**Sheets that contain antimony: band gap and electron affinity**

We ran optB88-vdW calculations in CP2K on 14 sheets that contain antimony, and what you see in the table are the resulting band gap and electron affinity.

| crystal | form | band gap (eV) | electron affinity (eV) |
|---|---|---|---|
| Sb2Te3 | single layer | 0.7 | 3.655 |
| BiSbTe2Se | single layer | 0.8 | 4.658 |
| BiSb3Te6 | single layer | 0.8 | 4.515 |
| Bi5SbTe9 | single layer | 0.9 | 4.631 |
| BiSb5Se9 | single layer | 0.7 | 5.080 |
| SbAsTe2Se | single layer | 0.7 | 4.435 |
| Sb2S3 | 2 layers | 0.5 | 5.638 |
| Bi2Sb4Se9 | single layer | 0.7 | 5.089 |
| BiSb3S6 | single layer | 0.9 | 5.575 |
| Sb2Se3 | parallel, Se over a deeper Se | 0.3 | 5.195 |
| Bi5SbSe9 | single layer | 0.8 | 5.165 |
| BiSb3Se6 | single layer | 0.7 | 5.248 |
| BiSbBr6 | single layer | 2.6 | 4.665 |
| CdSnSb2S6 | single layer | 0.9 | 5.219 |

For electron affinity, the two ends are Sb2S3 at 5.638 eV and Sb2Te3 at 3.655 eV. Knowing the electron affinity of a crystal in this table doesn't really tell you much about its band gap. If you look at BiSbTe2Se and BiSbBr6, the electron affinity is close, 4.658 eV versus 4.665 eV, but the band gap is 0.8 eV versus 2.6 eV, which is a clear difference. For the electron affinity, the 5 crystals that contain tellurium give a mean of 4.379 eV, and all the others a mean of 5.208 eV.